**Minimum direct gaps of crystals that contain hafnium: Calculated Values**

For 15 crystals that contain hafnium, the minimum direct gaps were calculated with WC using Quantum ESPRESSO 7.5, and the table gives the results. All calculations use structures previously relaxed with PBE. The mean atomic mass comes from the chemical formula, not from the calculations.

| crystal | mean atomic mass (u) | minimum direct gap (eV) |
|---|---|---|
| Hf3TiS8 (P-4m2) | 69.98 | 0.332 |
| HfTiPb2O6 (P4/mmm) | 73.68 | 2.213 |
| Zr2HfTiO8 (Cmmm) | 44.73 | 2.522 |
| ZrHf2SnO8 (Cmmm) | 57.91 | 2.572 |
| Ba2HfTiO6 (Pmm2) | 59.70 | 2.748 |
| CsYHf2O6 (P4/mmm) | 67.48 | 3.238 |
| HfSiO4 (R-3m) | 45.10 | 4.092 |
| SrHfO3 (I4/mcm) | 62.82 | 4.098 |
| HfO2 (P2_1/c) | 70.16 | 4.117 |
| CsRbHfCl6 (F-43m) | 67.73 | 4.219 |
| Hf2GeO6 (C222) | 58.40 | 4.565 |
| HfO2 (Pca2_1) | 70.16 | 4.621 |
| HfO2 (P4_2/nmc) | 70.16 | 4.758 |
| ZrHfSi2O8 (I-4m2) | 37.82 | 4.984 |
| Li8HfO6 (R-3) | 22.00 | 5.415 |

The minimum direct gap does not follow the mean atomic mass in any clear way here. Hf3TiS8 and HfO2 (P2_1/c) match closely in mean atomic mass (69.98 u, 70.16 u) yet not in minimum direct gap (0.332 eV, 4.117 eV).